All values below are calculated results, not measurements: mean nearest-neighbour distance, elastic constant C44 and elastic constant C12 of 13 crystals that contain indium, obtained with PET-OMat-S+D3(BJ) using UPET 0.3.1.

```
crystal     structure  mean nearest-neighbour distance (Å)  C44 (GPa)  C12 (GPa)
ZnAlInSe4         I-4                                2.450         30       36.1
Ga3InSe2S2       P3m1                                2.460         10       25.8
Al4GaInP6        P3m1                                2.368         38       52.9
In2TeS           P3m1                                2.702         10       22.6
InBSbP           P3m1                                2.191         31       39.2
ScInCu2O4        R-3m                                1.913         16       71.1
Ga2InN3          P3m1                                1.978         71       88.8
AlInAsP          P3m1                                2.472         27       50.2
YGa2InN4          I-4                                2.032         75      119.1
Y2Sc3In2N7        R3m                                2.300         95      107.9
Ga2InP3          P3m1                                2.384         35       46.4
In2Te5           I4/m                                2.870         14        8.8
In2S3           P-3m1                                2.581         13       40.8
```

Mean nearest-neighbour distance and elastic constant C12 run against each other here: a larger mean nearest-neighbour distance mostly comes with a lower elastic constant C12. AlInAsP goes against this: its mean nearest-neighbour distance is larger than that of InBSbP (2.472 Å against 2.191 Å), yet its elastic constant C12 is higher (50.2 GPa against 39.2 GPa). A further exception is YGa2InN4 against ScInCu2O4. YGa2InN4 has 2.032 Å for mean nearest-neighbour distance and ScInCu2O4 has 1.913 Å, so YGa2InN4 has the larger mean nearest-neighbour distance, while the elastic constant C12 of YGa2InN4 (119.1 GPa) is higher than that of ScInCu2O4 (71.1 GPa). The mean nearest-neighbour distance of In2Te5 is the largest in the set (2.870 Å), and that of ScInCu2O4 is the smallest (1.913 Å).